The table below gives the Poisson's ratio, Debye temperature and elastic constant C11 of 16 crystals that contain cadmium, calculated with PBE in the unnamed plane-wave code. Some of the crystals considered exist only on paper, and calculations of this type give no indication of whether all of them can be made.

| crystal | structure | Poisson's ratio | elastic Debye temperature (K) | C11 (GPa) |
|---|---|---|---|---|
| Cd2GeSnO6 | R3 | 0.286 | 470.3 | 297.11 |
| Ti2CdGeO6 | R3 | 0.369 | 359.1 | 214.40 |
| CdO | rock salt | 0.343 | 333.3 | 180.38 |
| ZnCdO2 | P-4m2 | 0.385 | 292.2 | 158.11 |
| ZnCdO2 | P3m1 | 0.383 | 288.1 | 133.74 |
| MgCd2O3 | P3m1 | 0.384 | 286.1 | 129.90 |
| CaCdPF | P4/nmm | 0.325 | 280.1 | 119.19 |
| Cd2SnSe3 | P-3m1 | 0.309 | 223.2 | 89.11 |
| CdHg2S3 | P3m1 | 0.359 | 178.2 | 78.71 |
| CdS | wurtzite | 0.354 | 218.8 | 77.83 |
| Zn4Cd3HgSe8 | R3m | 0.326 | 207.7 | 76.42 |
| Zn3Cd2Te3Se2 | R3m | 0.311 | 199.5 | 70.32 |
| ZnCd3Se4 | P-43m | 0.337 | 198.8 | 61.37 |
| CdAg2GeSe4 | I-42m | 0.358 | 182.0 | 58.08 |
| MnCdTe2 | R3m | 0.348 | 161.0 | 57.93 |
| Na2CdSi | F-43m | 0.303 | 242.1 | 50.39 |

The elastic constant C11 ranges from 50.39 GPa for Na2CdSi up to 297.11 GPa for Cd2GeSnO6. On balance, a higher Debye temperature goes with a higher elastic constant C11 in this set. An exception is Na2CdSi compared with CdHg2S3: although the Debye temperature of Na2CdSi is higher (242.1 K against 178.2 K), its elastic constant C11 is lower (50.39 GPa against 78.71 GPa).